For 8 crystals of three elements, the band gaps were calculated with optB88-vdW using VASP, and the results are collected below. The crystal structures were relaxed with r2SCAN before these calculations. Keep in mind that the mean atomic mass comes straight from the formula, not from the calculations.

```
crystal  structure  mean atomic mass (u)  band gap (eV)
W2SiGe        Cmmm                117.10          0.000
TaNb3P4       R-3m                 72.95          0.000
ZrHf2O6       C222                 60.47          4.376
ZrHf3O8      P-4m2                 62.89          4.433
ZnCdTe2     Pmc2_1                108.25          0.736
PdRh7Mo       Imm2                102.53          0.000
InAlN2       P-6m2                 42.45          0.780
TaW6Mo        R-3m                172.49          0.000
```

A higher mean atomic mass tends to come with a smaller band gap in this table. ZrHf3O8 and InAlN2 go against this: ZrHf3O8 has a mean atomic mass of 62.89 u and InAlN2 one of 42.45 u, but the band gap is 4.433 eV for ZrHf3O8 and 0.780 eV for InAlN2, so that of ZrHf3O8 is larger.